Computed maximum zone-centre phonon frequency without LO shift, formation energy and minimum optical phonon frequency for crystals of space group P3m1

Table 1 lists the maximum zone-centre phonon frequency without LO shift, formation energy and minimum optical phonon frequency of 9 crystals of space group P3m1, calculated at the PBEsol level with the unnamed code. The mean atomic mass is not a calculated quantity but follows directly from the chemical formula.

```json
[
  {"crystal": "Ca4AlGa3Si4H4", "max. phonon at Γ, no LO shift (cm⁻¹)": 1223.83, "formation energy (eV/atom)": -0.4282, "mean atomic mass (u)": 32.1, "min. optical phonon at Γ (cm⁻¹)": 91},
  {"crystal": "Ga6AsPN4", "max. phonon at Γ, no LO shift (cm⁻¹)": 636.38, "formation energy (eV/atom)": -0.2507, "mean atomic mass (u)": 48.4, "min. optical phonon at Γ (cm⁻¹)": 44},
  {"crystal": "Al2CuAg", "max. phonon at Γ, no LO shift (cm⁻¹)": 335.06, "formation energy (eV/atom)": -0.0181, "mean atomic mass (u)": 56.3, "min. optical phonon at Γ (cm⁻¹)": 75},
  {"crystal": "HfZnN2", "max. phonon at Γ, no LO shift (cm⁻¹)": 696.27, "formation energy (eV/atom)": -1.0596, "mean atomic mass (u)": 68.0, "min. optical phonon at Γ (cm⁻¹)": 88},
  {"crystal": "In2CS", "max. phonon at Γ, no LO shift (cm⁻¹)": 533.25, "formation energy (eV/atom)": 0.2510, "mean atomic mass (u)": 68.4, "min. optical phonon at Γ (cm⁻¹)": 65},
  {"crystal": "CoCu2Ru", "max. phonon at Γ, no LO shift (cm⁻¹)": 294.20, "formation energy (eV/atom)": 0.1661, "mean atomic mass (u)": 71.8, "min. optical phonon at Γ (cm⁻¹)": 93},
  {"crystal": "Ge9Sn4C3", "max. phonon at Γ, no LO shift (cm⁻¹)": 609.51, "formation energy (eV/atom)": 0.4922, "mean atomic mass (u)": 72.8, "min. optical phonon at Γ (cm⁻¹)": 24},
  {"crystal": "In3AsP2", "max. phonon at Γ, no LO shift (cm⁻¹)": 320.92, "formation energy (eV/atom)": -0.1978, "mean atomic mass (u)": 80.2, "min. optical phonon at Γ (cm⁻¹)": 42},
  {"crystal": "CuAgI2", "max. phonon at Γ, no LO shift (cm⁻¹)": 144.45, "formation energy (eV/atom)": -0.2951, "mean atomic mass (u)": 106.3, "min. optical phonon at Γ (cm⁻¹)": 27}
]
```

- At 1223.83 cm⁻¹, the maximum zone-centre phonon frequency without LO shift of Ca4AlGa3Si4H4 is the highest in the table. That of CuAgI2, 144.45 cm⁻¹, is the lowest.
- A higher maximum zone-centre phonon frequency without LO shift mostly goes together with a lower mean atomic mass.
- For Ge9Sn4C3 and Al2CuAg, the trend does not hold: the maximum zone-centre phonon frequency without LO shift is 609.51 cm⁻¹ for Ge9Sn4C3 and 335.06 cm⁻¹ for Al2CuAg, whereas the mean atomic mass is 72.8 u and 56.3 u, respectively, so the mean atomic mass of Ge9Sn4C3 is higher.
- For the 3 entries that contain copper, the mean maximum zone-centre phonon frequency without LO shift is 257.90 cm⁻¹, against 670.03 cm⁻¹ for the others.